The elastic constant C12 and minimum direct gap of crystals that contain fluorine

The table lists the elastic constant C12 and minimum direct gap of 7 crystals that contain fluorine, all calculated with r2SCAN in VASP 6.6.1.

```
crystal         structure  C12 (GPa)  minimum direct gap (eV)
AlF3                 R-3c      -43.6                     9.10
KF              rock salt       14.5                     6.91
RbF             rock salt       13.1                     6.47
CsF             rock salt       13.2                     6.20
BaTiF6               R-3m       44.0                     5.11
PbF2             fluorite       60.6                     5.08
MgAgF3   cubic perovskite       56.4                     3.22
```

On the whole, the elastic constant C12 falls as the minimum direct gap rises: where the minimum direct gap is larger, the elastic constant C12 is mostly lower. KF and RbF run against this trend: KF has the larger minimum direct gap (6.91 eV against 6.47 eV), yet its elastic constant C12 is higher, 14.5 GPa against 13.1 GPa.